Table of mean nearest-neighbour distance, band gap and density of states near the Fermi level for crystals that contain titanium

For each of the 20 crystals that contain titanium below, the mean nearest-neighbour distance, band gap and density of states near the Fermi level were calculated with PBEsol, using ABINIT.

| crystal | structure | mean nearest-neighbour distance (Å) | band gap (eV) | DOS within 0.2 eV of the Fermi level (states/eV per atom) |
|---|---|---|---|---|
| Ba2TiNbO6 | Fm-3m | 2.17 | 0.00 | 0.21 |
| Ba2TiTaO6 | Fm-3m | 2.18 | 0.00 | 0.22 |
| Ti2CS | P6_3/mmc | 2.22 | 0.00 | 0.24 |
| HfTi2C2N | P-3m1 | 2.17 | 0.00 | 0.24 |
| TiFe | CsCl type | 2.53 | 0.00 | 0.29 |
| Ti2TaC2N | P-3m1 | 2.15 | 0.00 | 0.35 |
| YTiO3 | cubic perovskite | 2.08 | 0.00 | 0.36 |
| ZrTi3N4 | Cmmm | 2.12 | 0.00 | 0.42 |
| TiAl2Ag | P-6m2 | 2.78 | 0.00 | 0.46 |
| Ti3WSi4 | Pmm2 | 2.61 | 0.00 | 0.49 |
| TiGa2Ag | P-6m2 | 2.75 | 0.00 | 0.54 |
| TiSi | Cmmm | 2.62 | 0.00 | 0.54 |
| TiNbN2 | P-6m2 | 2.16 | 0.00 | 0.61 |
| TiNbSi4 | I4/mmm | 2.56 | 0.00 | 0.64 |
| Ti2VSi3 | Amm2 | 2.58 | 0.00 | 0.66 |
| Ti3AlSi | Pm-3m | 2.46 | 0.00 | 0.81 |
| TiCu2AgW | I4mm | 2.67 | 0.00 | 0.86 |
| ScTi5 | P-62m | 2.86 | 0.00 | 1.00 |
| TiAl | WC type | 2.84 | 0.00 | 1.26 |
| Ti2TaW | F-43m | 2.77 | 0.00 | 1.72 |

The mean nearest-neighbour distance and the density of states near the Fermi level tend to go up and down together across the table. Ti3AlSi does not follow this pattern: its density of states near the Fermi level is higher than that of TiAl2Ag (0.81 states/eV per atom against 0.46 states/eV per atom), yet its mean nearest-neighbour distance is smaller (2.46 Å against 2.78 Å).